### Computed net spin moment per atom, volume per atom and formation energy of selected crystals that contain oxygen

VASP calculations at the PBE+U level gave the net spin moment per atom, volume per atom and formation energy of 19 crystals that contain oxygen shown in the table.

| crystal | structure | net moment per atom (μB) | volume per atom (Å³) | formation energy (eV/atom) |
|---|---|---|---|---|
| Sr2CaMn4O8 | Cmmm | 1.177 | 14.2 | −2.44 |
| Na4Li3Mn5O12 | C2/m | 0.750 | 10.2 | −2.03 |
| Eu2CdB6O12 | R-3 | 0.667 | 12.0 | −2.87 |
| V3MnAg2O8 | P31c | 0.571 | 13.2 | −1.87 |
| Tl6FeO4 | P6_3mc | 0.365 | 27.3 | −0.88 |
| Ba3NiRuO7 | I4mm | 0.292 | 14.9 | −2.24 |
| Mn3NiGe2O8 | Imma | 0.214 | 11.5 | −1.98 |
| Ti3CrAg3O8 | R-3m | 0.200 | 14.7 | −2.29 |
| Ba3NiP2O9 | P6_3/mmc | 0.133 | 12.3 | −2.68 |
| CaCo11O16 | P-4m2 | 0.107 | 9.9 | −1.51 |
| Mn4Fe3AgO12 | Im-3 | 0.050 | 10.4 | −1.57 |
| Sr5V3Cr2O15 | P-3m1 | 0.040 | 12.5 | −2.81 |
| CsFeBO3 | P2_12_12_1 | 0.000 | 16.2 | −2.23 |
| V2Cu2PtO7 | Imma | 0.000 | 15.0 | −1.59 |
| Fe2WPb3O9 | P-3m1 | 0.000 | 13.0 | −1.76 |
| Fe2AgRh3O8 | R3m | 0.000 | 11.8 | −1.21 |
| BaV2Bi2O9 | Cmc2_1 | 0.000 | 16.1 | −2.29 |
| K2Zn2Fe4O7 | P4_2/mnm | 0.000 | 14.2 | −1.55 |
| Ca2V2PbO8 | R3m | 0.000 | 14.1 | −2.65 |

No clear relation between the net spin moment per atom and the formation energy can be seen in this table. Separating the 5 crystals that contain manganese from the others gives mean net spin moments per atom of 0.552 μB and 0.129 μB, respectively.